In this example we computed the effective electron mass, minimum direct gap, volume per atom and effective hole mass of 12 crystals that contain phosphorus. Every calculation used revTPSS and was run in VASP.

```
crystal            electron mass (mₑ)  minimum direct gap (eV)  volume per atom (Å³)  hole mass (mₑ)
SiP2O7 (P6_3/m)                   0.5                      6.2                  11.8            1.86
Al3B2As3P2 (Imm2)                 0.4                      0.5                  18.1            0.28
CaZn2P2 (P-3m1)                   0.3                      1.2                  18.7            0.23
Sc3BePS4 (P-43m)                  1.2                      1.4                  19.6            1.14
Cu3P (ReO3 type)                  0.3                      0.4                  20.3            0.70
Al3AsP2 (P3m1)                    0.3                      2.5                  21.4            0.33
Al2AsP (R3m)                      0.3                      2.2                  21.7            0.30
AlGaIn2P4 (I-4)                   0.1                      1.6                  23.0            0.23
AlInP2 (P-4m2)                    0.3                      1.8                  23.0            0.26
AlIn4P5 (I-4m2)                   0.1                      1.1                  24.7            0.19
Ag3P (ReO3 type)                  0.3                      1.2                  26.8            0.63
Ca2PBr (P-6m2)                    0.3                      1.6                  31.8            0.94
```

Looking down the volume per atom column, we found the largest value for Ca2PBr (31.8 Å³) and the smallest for SiP2O7 (11.8 Å³). As a rule, a larger volume per atom went along with a smaller effective electron mass in this table. The rule was a tendency, and it had exceptions. Not all crystals followed this. Compared with AlGaIn2P4, Ca2PBr had a larger volume per atom, 31.8 Å³ against 23.0 Å³, and still a larger effective electron mass, 0.3 mₑ against 0.1 mₑ. Likewise, Sc3BePS4 had a larger volume per atom than Al3B2As3P2 (19.6 Å³ versus 18.1 Å³). Its effective electron mass, however, was larger: we obtained 1.2 mₑ for Sc3BePS4 and 0.4 mₑ for Al3B2As3P2.